Point defects in crystals that contain oxygen: gap between filled and empty levels and maximum atomic spin moment

The following table contains calculated values: the gap between filled and empty levels and maximum atomic spin moment of 6 point defects in crystals that contain oxygen, obtained with r2SCAN in the unnamed code. Before the present calculations, all structures were relaxed with PBEsol.

| crystal | crystal structure | defect | gap between filled and empty levels (eV) | max. spin moment of an atom (μB) |
|---|---|---|---|---|
| SrTiO3 | P6_3/mmc | Sr vacancy (9-fold site), cell of 29 atoms | 0.0 | 0.30 |
| ZnO | wurtzite | 4.17% N | 0.0 | 0.32 |
| CdSO4 | Pmn2_1 | P-doped, cell of 24 atoms | 1.8 | 0.34 |
| AlPO4 | I-4 | Al-on-P antisite, −1.5% biaxial strain in the (001) plane, cell of 48 atoms | 1.1 | 0.39 |
| TiO2 | Pbcn | N-doped, cell of 24 atoms | 1.4 | 0.61 |
| GeO2 | P4_12_12 | N-doped, cell of 24 atoms | 2.0 | 0.64 |

- The largest maximum atomic spin moment is found for N-doped GeO2 and the smallest for the Sr vacancy in SrTiO3.
- In general, a larger maximum atomic spin moment goes together with a larger gap between filled and empty levels.
- The Al-on-P antisite in AlPO4 and P-doped CdSO4 form an exception: with maximum atomic spin moment values of 0.39 μB and 0.34 μB, the gap between filled and empty levels of the Al-on-P antisite in AlPO4 (1.1 eV) is smaller than that of P-doped CdSO4 (1.8 eV).